### Comparison of volume per atom and formation energy across crystals of space group P6_3mc

This table collects the volume per atom and formation energy of 9 crystals of space group P6_3mc. The values come from SevenNet-0+D3(BJ) calculations carried out in SevenNet. The column of mean atomic mass derives from composition alone.

```
crystal  volume per atom (Å³)  formation energy (eV/atom)  mean atomic mass (u)
CdI2                   35.616                     −0.8970                   122
HfGeO4                 25.486                     −2.4805                    53
GaSe                   24.796                     −0.5795                    74
GaInS2                 23.964                     −0.6371                    62
Ga2SeS                 23.190                     −0.6421                    63
TiGeO4                 22.942                     −2.2930                    31
SnSiO4                 22.698                     −2.0249                    35
SiGeO4                 19.009                     −2.1743                    27
MgZn2O3                12.075                     −1.9042                    34
```

A higher mean atomic mass generally goes with a higher formation energy. An exception is CdI2. With a higher mean atomic mass than GaInS2 (122 u and 62 u), it has the lower formation energy (−0.8970 eV/atom and −0.6371 eV/atom). The highest formation energy in the table belongs to GaSe (−0.5795 eV/atom), the lowest to HfGeO4 (−2.4805 eV/atom).